Mean nearest-neighbour distance, elastic constant C11 and elastic constant C44 in a set of crystals that contain chlorine

The table covers 9 crystals that contain chlorine. Its columns give the mean nearest-neighbour distance, elastic constant C11 and elastic constant C44, computed with SevenNet-l3i5 in SevenNet.

```json
[
  {"crystal": "Cd4CCl4", "structure": "I4/mmm", "mean nearest-neighbour distance (Å)": 2.6213, "C11 (GPa)": 75, "C44 (GPa)": 6.35},
  {"crystal": "Sc2Co2N3Cl3", "structure": "P-6m2", "mean nearest-neighbour distance (Å)": 2.1522, "C11 (GPa)": 215, "C44 (GPa)": 7.26},
  {"crystal": "HfTiCl6", "structure": "Fm-3m", "mean nearest-neighbour distance (Å)": 2.4585, "C11 (GPa)": 103, "C44 (GPa)": 11.37},
  {"crystal": "CsPbBrCl2", "structure": "P4/mmm", "mean nearest-neighbour distance (Å)": 3.1348, "C11 (GPa)": 45, "C44 (GPa)": 4.09},
  {"crystal": "Ni2NCl", "structure": "P4_2", "mean nearest-neighbour distance (Å)": 1.9459, "C11 (GPa)": 184, "C44 (GPa)": 18.14},
  {"crystal": "KTlCl2", "structure": "P-3m1", "mean nearest-neighbour distance (Å)": 3.2271, "C11 (GPa)": 23, "C44 (GPa)": 8.29},
  {"crystal": "K2WCl6", "structure": "Fm-3m", "mean nearest-neighbour distance (Å)": 2.6522, "C11 (GPa)": 14, "C44 (GPa)": 5.91},
  {"crystal": "Cs2LiLuCl6", "structure": "R-3m", "mean nearest-neighbour distance (Å)": 2.8143, "C11 (GPa)": 27, "C44 (GPa)": 6.01},
  {"crystal": "Na4MnTe2Cl2", "structure": "I4/mmm", "mean nearest-neighbour distance (Å)": 2.7663, "C11 (GPa)": 50, "C44 (GPa)": 7.20}
]
```

The largest mean nearest-neighbour distance belongs to KTlCl2, with 3.2271 Å. The smallest mean nearest-neighbour distance belongs to Ni2NCl, with 1.9459 Å. On the whole, a crystal with a higher elastic constant C11 has a smaller mean nearest-neighbour distance. This is a tendency, not a law. Compare CsPbBrCl2 and K2WCl6. CsPbBrCl2 has the higher elastic constant C11, 45 GPa against 14 GPa. But its mean nearest-neighbour distance, 3.1348 Å, is larger than the 2.6522 Å of K2WCl6.

Calculations like these do not tell us whether every crystal here can be made. Some exist only on paper.